### Point defects in crystals that contain silicon: distance to the site's neighbours, substitution energy, maximum gap near the Fermi level and change in volume per atom

This table holds 15 point defects in crystals that contain silicon. Each row gives the distance to the site's neighbours, substitution energy, maximum gap near the Fermi level and change in volume per atom, calculated with PBE in VASP 6.6.1.

```json
[
  {"crystal": "Si2SnC3", "crystal structure": "P3m1", "defect": "Al-doped, cell of 24 atoms", "mean distance to neighbours (Å)": 1.9922, "substitution energy (eV)": -1.831, "max. gap near the Fermi level (eV)": 0.79, "change in volume (%)": -3.1},
  {"crystal": "ZnSiN2", "crystal structure": "Pna2_1", "defect": "B-doped, cell of 32 atoms", "mean distance to neighbours (Å)": 1.6120, "substitution energy (eV)": 3.139, "max. gap near the Fermi level (eV)": 3.07, "change in volume (%)": -2.2},
  {"crystal": "Si3Sn", "crystal structure": "R3", "defect": "Ga-doped, cell of 24 atoms", "mean distance to neighbours (Å)": 2.5012, "substitution energy (eV)": 0.008, "max. gap near the Fermi level (eV)": 0.24, "change in volume (%)": -2.0},
  {"crystal": "Si9Ge", "crystal structure": "R3m", "defect": "P-doped, cell of 30 atoms", "mean distance to neighbours (Å)": 2.3558, "substitution energy (eV)": 0.353, "max. gap near the Fermi level (eV)": 0.46, "change in volume (%)": -0.9},
  {"crystal": "Na2AlInSi4O12", "crystal structure": "C2", "defect": "Li-doped, cell of 40 atoms", "mean distance to neighbours (Å)": 2.3520, "substitution energy (eV)": -0.161, "max. gap near the Fermi level (eV)": 4.24, "change in volume (%)": -0.8},
  {"crystal": "Si", "crystal structure": "diamond", "defect": "P-doped, cell of 54 atoms", "mean distance to neighbours (Å)": 2.3679, "substitution energy (eV)": 0.236, "max. gap near the Fermi level (eV)": 0.52, "change in volume (%)": -0.5},
  {"crystal": "SiC", "crystal structure": "wurtzite", "defect": "P-doped, cell of 36 atoms", "mean distance to neighbours (Å)": 1.8371, "substitution energy (eV)": 2.395, "max. gap near the Fermi level (eV)": 2.31, "change in volume (%)": -0.4},
  {"crystal": "Si5SnC6", "crystal structure": "Cm", "defect": "Bi-doped, cell of 48 atoms", "mean distance to neighbours (Å)": 2.1979, "substitution energy (eV)": 2.861, "max. gap near the Fermi level (eV)": 1.34, "change in volume (%)": 0.5},
  {"crystal": "SiO2", "crystal structure": "P4_2/mnm", "defect": "Al-doped, cell of 48 atoms", "mean distance to neighbours (Å)": 1.8719, "substitution energy (eV)": 0.695, "max. gap near the Fermi level (eV)": 5.01, "change in volume (%)": 0.9},
  {"crystal": "Si3Ge3N8", "crystal structure": "Imm2", "defect": "Al-doped, cell of 28 atoms", "mean distance to neighbours (Å)": 1.9969, "substitution energy (eV)": 0.930, "max. gap near the Fermi level (eV)": 1.95, "change in volume (%)": 1.1},
  {"crystal": "Mg2SiGeN4", "crystal structure": "Pc", "defect": "O-doped, cell of 32 atoms", "mean distance to neighbours (Å)": 2.0272, "substitution energy (eV)": -0.959, "max. gap near the Fermi level (eV)": 2.01, "change in volume (%)": 1.3},
  {"crystal": "Si3GeO8", "crystal structure": "C2", "defect": "Ga-doped, cell of 24 atoms", "mean distance to neighbours (Å)": 1.8317, "substitution energy (eV)": 5.690, "max. gap near the Fermi level (eV)": 4.31, "change in volume (%)": 2.7},
  {"crystal": "TiSi4C5", "crystal structure": "R3m", "defect": "P-doped, cell of 40 atoms", "mean distance to neighbours (Å)": 2.1790, "substitution energy (eV)": 1.398, "max. gap near the Fermi level (eV)": 1.20, "change in volume (%)": 3.1},
  {"crystal": "Si3SnC4", "crystal structure": "P3m1", "defect": "P-doped, cell of 32 atoms", "mean distance to neighbours (Å)": 2.2915, "substitution energy (eV)": 2.873, "max. gap near the Fermi level (eV)": 0.50, "change in volume (%)": 3.4},
  {"crystal": "Si2N2O", "crystal structure": "Cmc2_1", "defect": "Bi-doped, cell of 30 atoms", "mean distance to neighbours (Å)": 2.1683, "substitution energy (eV)": 7.062, "max. gap near the Fermi level (eV)": 3.00, "change in volume (%)": 4.6}
]
```

The table shows a trend. The distance to the site's neighbours is usually smaller in crystals whose maximum gap near the Fermi level is larger. Al-doped Si2SnC3 has a maximum gap near the Fermi level of 0.79 eV and a distance to the site's neighbours of 1.9922 Å. Li-doped Na2AlInSi4O12 has a larger maximum gap near the Fermi level, 4.24 eV. Its distance to the site's neighbours, 2.3520 Å, is nonetheless larger. This pair goes against the trend. Here the defects are neutral. We give their energies for atoms exchanged with the pure elements.